**Calculated longitudinal speed of sound and elastic constant C12 of crystals of space group Fm-3m**

For 6 crystals of space group Fm-3m, the table gives the longitudinal speed of sound and elastic constant C12 as we calculate them with PET-OMat-S, using UPET 0.3.1.

```
crystal  longitudinal speed of sound (km/s)  C12 (GPa)
Ni6Cu2C                                5.84        162
AlAg7                                  3.66         82
MnZnF6                                 6.22         36
K2SiF6                                 3.49         15
Rb2SiF6                                2.94         13
Cs2SiF6                                2.60         13
```

The mean elastic constant C12 comes to 14 GPa for the 3 crystals that contain silicon and to 93 GPa for the others. The elastic constant C12 tends to rise with the longitudinal speed of sound: where the longitudinal speed of sound is higher, the elastic constant C12 is mostly higher too. The tendency does not hold for MnZnF6 and Ni6Cu2C. Although MnZnF6 has the higher longitudinal speed of sound of the two, 6.22 km/s against 5.84 km/s, its elastic constant C12 of 36 GPa is lower than the 162 GPa of Ni6Cu2C.